**Crystals that contain sodium compared by Poisson's ratio, Grüneisen parameter, transverse speed of sound and elastic constant C11**

For 11 crystals that contain sodium we tabulate the Poisson's ratio, Grüneisen parameter, transverse speed of sound and elastic constant C11. These are computed results, obtained with PET-OMAD-S using UPET.

```
crystal,Poisson's ratio,Grüneisen parameter at 300 K,transverse speed of sound (km/s),C11 (GPa)
BaNaP (P-62m),0.274,1.108,2.205,52
NaHF2 (R-3m),0.338,1.195,2.310,41
NaSnN (P6_3mc),0.210,1.230,2.860,163
NaInO2 (R-3m),0.247,1.327,3.174,216
Na2O (antifluorite),0.247,1.421,3.512,106
NaLiSe (P4/nmm),0.230,1.427,2.600,66
NaScO2 (R-3m),0.218,1.449,4.507,268
NaAg2 (cubic Laves),0.314,1.565,1.896,78
NaI (rock salt),0.262,1.692,1.517,34
NaZnP (P4/nmm),0.254,1.700,2.742,105
NaLiS (half-Heusler),0.378,1.985,2.561,72
```

The transverse speed of sound and the Poisson's ratio tend to move in opposite directions: a higher transverse speed of sound mostly goes with a lower Poisson's ratio. Compare NaLiS with NaI. The transverse speed of sound is 2.561 km/s for NaLiS and 1.517 km/s for NaI, so NaLiS has the higher transverse speed of sound, but its Poisson's ratio is higher: 0.378 against 0.262.